# Formation energy, mean nearest-neighbour distance and net spin moment per atom of crystals that contain oxygen

VASP 6.6.1 calculations with r2SCAN gave the formation energy, mean nearest-neighbour distance and net spin moment per atom of the 9 crystals that contain oxygen set out in the table.

```
crystal     structure  formation energy (eV/atom)  mean nearest-neighbour distance (Å)  net moment per atom (μB)
Sr3Ti2RuO9     P4/mmm                       -3.03                               2.1139                       0.1
CaRu2PbO6       I-42m                       -1.61                               2.0898                       0.4
SrCuO2           Cmcm                       -1.83                               2.0426                       0.2
ZrHf2VO8         Cmmm                       -3.50                               2.0005                       0.1
HfTi2TaO8        Pmmm                       -3.35                               1.9988                       0.1
VMnO3             R3c                       -2.40                               1.9339                       1.2
LaMgTiO4         I4mm                       -2.94                               1.9235                       0.1
TaVO4          Pmn2_1                       -2.92                               1.9070                       0.3
V2AlO4         spinel                       -2.81                               1.8710                       0.7
```

The formation energy is highest for CaRu2PbO6 (-1.61 eV/atom) and lowest for ZrHf2VO8 (-3.50 eV/atom). Net spin moment per atom and formation energy broadly go together here: a larger net spin moment per atom usually comes with a higher formation energy. VMnO3 goes against this: its net spin moment per atom is larger than that of CaRu2PbO6 (1.2 μB against 0.4 μB), yet its formation energy is lower (-2.40 eV/atom against -1.61 eV/atom). The 3 crystals that contain titanium have a mean formation energy of -3.11 eV/atom, against -2.51 eV/atom for the others.